**Comparing crystals of space group I4mm by formation energy, volume per atom and density**

Here are 8 crystals of space group I4mm with their formation energy, volume per atom and density. Every value comes from a SevenNet-0 calculation run in SevenNet 0.13.0.

```
crystal	formation energy (eV/atom)	volume per atom (Å³)	density (g/cm³)
ZrHfCrN3	-1.254	11.239	9.0
NiCuRh	0.046	12.434	10.0
TiNbPb2O6	-2.152	13.316	8.1
LaAl3Ag	-0.441	21.289	5.1
Ta2V2Si4As3P	-0.462	15.154	7.6
NiPdRuSi6	-0.390	14.920	5.4
Rb2HfI5Cl	-1.489	44.202	4.3
Hg2IF	-0.736	31.534	7.2
```

Look down the table and a trend appears: crystals whose density is higher usually have a volume per atom that is smaller. Compare NiCuRh with ZrHfCrN3. NiCuRh has a higher density, 10.0 g/cm³ against 9.0 g/cm³, and still its volume per atom, at 12.434 Å³, is larger than that of ZrHfCrN3, at 11.239 Å³.

At first glance NiCuRh should be the less dense crystal, since its volume per atom is larger than that of ZrHfCrN3. But its atoms are heavier on average: 75 u compared with 61 u. Because density is mean atomic mass over volume per atom, that difference in mass is what puts NiCuRh ahead. NiCuRh has the highest density in the table, at 10.0 g/cm³, and Rb2HfI5Cl the lowest, at 4.3 g/cm³.